Calculated with r2SCAN+SOC in the unnamed code, the mean nearest-neighbour distance and density of states near the Fermi level of 9 crystals of space group I4mm are set out below. The column of mean atomic mass follows directly from each formula rather than from the calculations.

```
crystal  mean atomic mass (u)  mean nearest-neighbour distance (Å)  DOS within 0.2 eV of the Fermi level (states/eV per atom)
BaCuSn3                 111.4                               2.8609                                                        0.2
LaGa3Pt                 108.6                               2.6329                                                        0.4
BaGa3Pt                 108.3                               2.7264                                                        0.5
SrGa3Pt                  98.4                               2.6635                                                        0.4
MgGa3Pt                  85.7                               2.5866                                                        0.3
BaCuGe3                  83.8                               2.7097                                                        0.2
LaIrSi3                  83.1                               2.5394                                                        0.3
BaGa3Cu                  82.0                               2.7211                                                        0.4
BaAl3Cu                  56.4                               2.7559                                                        0.4
```

At 2.8609 Å, the mean nearest-neighbour distance of BaCuSn3 is the largest in the table. The mean nearest-neighbour distance of LaIrSi3, at 2.5394 Å, is the smallest. In this table the mean nearest-neighbour distance and the density of states near the Fermi level show no clear relation. Although their mean nearest-neighbour distances are almost equal, at 2.7097 Å and 2.7211 Å, BaCuGe3 and BaGa3Cu differ clearly in density of states near the Fermi level: 0.2 states/eV per atom against 0.4 states/eV per atom.